## Summary of computed minimum direct gaps for crystals that contain germanium

For 14 crystals that contain germanium, the minimum direct gaps were calculated with LDA using FLEUR MaX-R8.1. The results are given in the table below. All crystal structures had been relaxed with PBE before these calculations. Unlike the other columns, the mean atomic mass was derived from the chemical formula rather than from the calculations.

\begin{tabular}{lrrr}
\hline
crystal & structure & mean atomic mass (u) & minimum direct gap (eV) \\
\hline
ZnGeAsP & I2\_12\_12\_1 & 61 & 0.37 \\
SiGe & Imm2 & 50 & 0.38 \\
Mg2Ge & antifluorite & 40 & 0.81 \\
GeSnO3 & Amm2 & 48 & 2.01 \\
Ge2SnTe3 & P-3m1 & 108 & 0.28 \\
Si4GeC5 & Cm & 25 & 1.98 \\
GePbB12 & P4/mmm & 29 & 0.44 \\
SiGe & zinc blende & 50 & 1.19 \\
Si5Ge & I-4m2 & 36 & 0.52 \\
GeO2 & rutile & 35 & 1.10 \\
SrGaGeH & P3m1 & 58 & 0.18 \\
GePb3S4 & P4/mmm & 103 & 0.15 \\
GeC7 & P-43m & 20 & 2.46 \\
MgGeSn2O6 & R3 & 43 & 2.12 \\
\hline
\end{tabular}

Among these crystals, the minimum direct gap reached its maximum of 2.46 eV for GeC7 and its minimum of 0.15 eV for GePb3S4. When the crystals were compared pairwise, the one with the larger minimum direct gap usually had the lower mean atomic mass. Compared with GePbB12, GeSnO3 had a larger minimum direct gap (2.01 eV against 0.44 eV) but a higher mean atomic mass (48 u against 29 u), contrary to the trend. A mean minimum direct gap of 1.74 eV was found for the 3 crystals that contain oxygen, against 0.80 eV for the others.